For 11 films that contain tin, the table lists mean nearest-neighbour distance and surface energy as calculated at the PET-OMat-S level in UPET.

| crystal | crystal structure | film | mean nearest-neighbour distance (Å) | surface energy (J/m²) |
|---|---|---|---|---|
| Na6ZnSn2(010) | C2/m | 5.4 Å | 2.892 | 0.25 |
| Ni3Sn2Sb2(001) | C2/m | 15.5 Å | 2.555 | 0.63 |
| Mg2Sn(111) | antifluorite | 7.9 Å | 2.887 | 0.43 |
| GaSn(10-10) | NiAs type | 3.8 Å | 2.871 | 0.49 |
| Y2AlSi2Sn(010) | C2/m | 4.2 Å | 2.694 | 0.94 |
| Ge2Sn2Te3Se(010) | Cm | 4.3 Å | 2.776 | 0.16 |
| Ni3Sn4(001) | C2/m | 5.0 Å | 2.584 | 0.79 |
| LiNi2Sn(110) | Heusler | 8.5 Å | 2.519 | 1.02 |
| SnSb(100) | P4/mmm | 9.3 Å | 3.021 | 0.26 |
| Ag3Sn(100) | Pmmn | 12.2 Å | 2.973 | 0.54 |
| CrSn2(0001) | P6_222 | 12.4 Å | 2.873 | 0.35 |

Where the mean nearest-neighbour distance is larger, the surface energy tends to be lower. The tendency does not hold for Ag3Sn(100) and Ge2Sn2Te3Se(010). Although Ag3Sn(100) has the larger mean nearest-neighbour distance, 2.973 Å compared with 2.776 Å, its surface energy of 0.54 J/m² is higher than the 0.16 J/m² of Ge2Sn2Te3Se(010). I find the largest value of mean nearest-neighbour distance for SnSb(100), 3.021 Å, and the smallest for LiNi2Sn(110), 2.519 Å.